## Volume per atom and formation energy of crystals of space group Cc

I calculated the volume per atom and formation energy of 19 crystals of space group Cc with MACE-MPA-0, using MACE, and the table lists the results. The column of mean atomic mass needs no calculation, since the formula fixes it.

\begin{tabular}{lrrr}
\hline
crystal & volume per atom (Å³) & formation energy (eV/atom) & mean atomic mass (u) \\
\hline
Li3TaTe2Se2 & 34.01 & -0.8854 & 76.86 \\
GaSbSe3 & 29.99 & -0.3837 & 85.68 \\
Cu2SnTe3 & 29.44 & -0.1686 & 104.77 \\
Ca2MgS3 & 28.49 & -1.7226 & 33.44 \\
Zn3BeTe4 & 28.00 & -0.4542 & 89.44 \\
GaCuHg2Se3S & 25.56 & -0.3394 & 100.43 \\
GeSnO4 & 23.44 & -1.6208 & 42.56 \\
AlGa2P3 & 20.96 & -0.4894 & 43.23 \\
Cu2SnS3 & 20.36 & -0.3375 & 57.00 \\
GeO2 & 17.19 & -1.7857 & 34.88 \\
AlInO3 & 15.53 & -2.3585 & 37.96 \\
ScAlO3 & 14.90 & -3.3453 & 23.99 \\
Si3GeSn2N8 & 13.00 & -0.5003 & 36.17 \\
MgZn2O3 & 12.32 & -1.9670 & 33.84 \\
ZrTiN2O & 11.95 & -2.0169 & 36.62 \\
Hf2SiN4 & 11.68 & -1.3744 & 63.01 \\
Si3Ge3N8 & 11.68 & -0.6341 & 29.59 \\
Ge2SiN4 & 11.08 & -0.3528 & 32.77 \\
SiC2N4 & 7.66 & 0.1864 & 15.45 \\
\hline
\end{tabular}

A larger volume per atom mostly goes with a higher mean atomic mass in this table. Ca2MgS3 has a larger volume per atom than Hf2SiN4 (28.49 Å³ against 11.68 Å³), yet its mean atomic mass is lower: 33.44 u against 63.01 u. A near match in volume per atom (28.49 Å³ for Ca2MgS3, 28.00 Å³ for Zn3BeTe4) does not bring a match in mean atomic mass, which is 33.44 u and 89.44 u respectively.